For 9 crystals that contain aluminium we calculated the formation energy, Drude plasma energy and product of resistivity and mean free path with AM05, running VASP, and the results are summarised below.

| crystal | formation energy (eV/atom) | Drude plasma energy (eV) | resistivity × mean free path (×10⁻¹⁶ Ω m²) |
|---|---|---|---|
| TiAl3 (I4/mmm) | -0.4112 | 4.24 | 14.45 |
| TiAl (CsCl type) | -0.2779 | 4.31 | 8.32 |
| Al2NiRu (P4/mmm) | -0.6839 | 5.05 | 11.96 |
| AlNi (CsCl type) | -0.6833 | 7.28 | 7.18 |
| AlAu2 (I4/mmm) | -0.3533 | 7.44 | 10.94 |
| AlRu (CsCl type) | -0.6160 | 7.86 | 5.53 |
| AlB2 (P6/mmm) | -0.0716 | 9.02 | 9.06 |
| Al3Ag (I4/mmm) | 0.0157 | 10.14 | 6.71 |
| AlP2 (P6/mmm) | 0.2788 | 11.71 | 5.00 |

AlP2 has the highest formation energy in the table (0.2788 eV/atom), and Al2NiRu the lowest formation energy (-0.6839 eV/atom). In most cases a crystal with a higher Drude plasma energy also has a higher formation energy. One exception is AlRu, whose Drude plasma energy of 7.86 eV is higher than the 4.31 eV of TiAl, whilst its formation energy, -0.6160 eV/atom, is lower than -0.2779 eV/atom.